## Calculated volume per atom, effective electron mass and band gap of crystals that contain selenium

Below are 15 crystals that contain selenium with their volume per atom, effective electron mass and band gap. All values were calculated with r2SCAN+D3(BJ) in the unnamed code.

```
crystal,structure,volume per atom (Å³),electron mass (mₑ),band gap (eV)
Zr2Se3S,P2_1,22.24,0.603,0.7
BiSbSe2S,P2/m,27.08,0.146,0.3
H8SeC13,P2/c,10.63,2.251,2.5
ScPSe2S2,C2,24.28,0.968,1.3
PtSn2Se2S4,C2/m,22.81,0.362,0.8
GaInTeSe,P-6m2,30.08,0.122,0.7
H4SeCN2,Pnma,11.66,1.433,3.3
Cd2AsPSe6,R3,25.28,0.222,1.5
Ga2Se3S2,Cm,23.50,0.251,1.3
Th2Se3S3,Pm,27.52,0.577,1.9
H4SeCN2,Pmc2_1,11.63,2.102,3.2
Zn4Hg4SeS7,P3m1,22.69,0.099,0.5
GaIn3Se4,Pm,28.21,0.128,0.8
Ga4Te3Se,P-6m2,28.98,0.164,0.4
WMoTe2Se2,P-6m2,22.83,0.640,0.4
```

- In most cases a larger volume per atom goes with a smaller effective electron mass, although there are exceptions.
- There are exceptions, such as Th2Se3S3 compared with Zn4Hg4SeS7. The volume per atom is larger for Th2Se3S3, at 27.52 Å³ rather than 22.69 Å³, and yet the effective electron mass is larger, at 0.577 mₑ rather than 0.099 mₑ.
- Split the table into the 3 crystals that contain carbon and the rest, and the mean volume per atom is 11.31 Å³ in the first group and 25.46 Å³ in the second.
- Of all the crystals here, GaInTeSe has the largest volume per atom (30.08 Å³) and H8SeC13 the smallest (10.63 Å³).

The calculations don't establish that all of these crystals can be made. Some are purely hypothetical.